Calculations with HSE03, carried out in VASP, provide the gap between filled and empty levels and maximum atomic spin moment of the 11 point defects in crystals that contain oxygen listed below. The calculations were performed on structures that had been relaxed beforehand with PBE.

| crystal | crystal structure | defect | gap between filled and empty levels (eV) | max. spin moment of an atom (μB) |
|---|---|---|---|---|
| Na5MnO4 | Pmn2_1 | 12.5% N | 1.625 | 3.63 |
| MgZnO2 | R3m | Ni-doped, cell of 28 atoms | 2.618 | 1.74 |
| Ti2VGeO8 | Cmm2 | Ge-on-Ti antisite (site 1 of 2), cell of 24 atoms | 2.529 | 0.99 |
| SrTiO3 | Cm | 25% V, +0.75% biaxial strain in the (11-20) plane | 2.207 | 0.94 |
| KTaO3 | P4/mmm | Ta vacancy, −1% biaxial strain in the (001) plane, cell of 29 atoms | 0.000 | 0.72 |
| TiO2 | P4_2/mnm | Ti vacancy, cell of 23 atoms | 0.000 | 0.72 |
| KSrCO3F | Amm2 | Bi-doped, +2% biaxial strain in the (11-20) plane, cell of 28 atoms | 1.566 | 0.59 |
| Ta2O5 | Cmmm | 20% P | 0.412 | 0.37 |
| ScTaO4 | Cmmm | Sc-on-Ta antisite, cell of 24 atoms | 0.075 | 0.35 |
| MgAl2O4 | Imma | Zn-doped, cell of 28 atoms | 0.043 | 0.18 |
| WMoO6 | P4mm | Ta-doped, cell of 32 atoms | 0.000 | 0.10 |

The data indicate that gap between filled and empty levels and maximum atomic spin moment tend to increase together. A larger gap between filled and empty levels is mostly accompanied by a larger maximum atomic spin moment. One exception is the Sc-on-Ta antisite in ScTaO4, compared with the Ta vacancy in KTaO3. Although the gap between filled and empty levels of the Sc-on-Ta antisite in ScTaO4 is larger (0.075 eV against 0.000 eV), its maximum atomic spin moment (0.35 μB) is smaller than that of the Ta vacancy in KTaO3 (0.72 μB). A mean gap between filled and empty levels of 0.162 eV is obtained for the 3 crystals that contain tantalum, against 1.323 eV for all others.